We calculated the effective hole mass and band gap of 12 crystals that contain aluminium. The method was WC. The calculations ran in FLEUR. Structure relaxation was done separately, with PBEsol. The mean atomic mass comes from the formula alone. No calculation was needed for it.

| crystal | hole mass (mₑ) | mean atomic mass (u) | band gap (eV) |
|---|---|---|---|
| YSc2Al2N5 (R-3m) | 0.44 | 30.3 | 0.35 |
| YScAl2N4 (P4/mmm) | 0.27 | 30.5 | 0.39 |
| AlGa2SbP2 (I-4m2) | 0.16 | 58.4 | 0.45 |
| ZnAl2SnN4 (Pm) | 0.49 | 36.8 | 0.78 |
| AlGaInP3 (P3m1) | 0.24 | 50.7 | 1.03 |
| AlAuO3 (C2/c) | 1.73 | 54.4 | 1.33 |
| Al2GaN3 (I4/mmm) | 0.69 | 27.6 | 2.54 |
| ScAl3N4 (P3m1) | 1.32 | 22.7 | 2.99 |
| LuAlGa2O6 (R3) | 1.94 | 43.7 | 3.17 |
| CaHfAl2O6 (Imm2) | 1.25 | 36.9 | 4.19 |
| ScAlO3 (R3c) | 1.09 | 24.0 | 4.71 |
| Y2AlGaO6 (R-3) | 1.10 | 37.1 | 4.98 |

No crystal in the table has an effective hole mass above that of LuAlGa2O6, which is 1.94 mₑ. No crystal has one below that of AlGa2SbP2, which is 0.16 mₑ. As a rule, a larger effective hole mass goes with a larger band gap in this table.

The tendency does not hold for AlAuO3 and ScAlO3. The effective hole mass of AlAuO3 is 1.73 mₑ, that of ScAlO3 is 1.09 mₑ. The band gap of AlAuO3 is 1.33 eV, that of ScAlO3 is 4.71 eV, so it is smaller for AlAuO3. Group the crystals by whether they contain oxygen. There are 5 that do, with a mean effective hole mass of 1.42 mₑ. The others have a mean effective hole mass of 0.52 mₑ.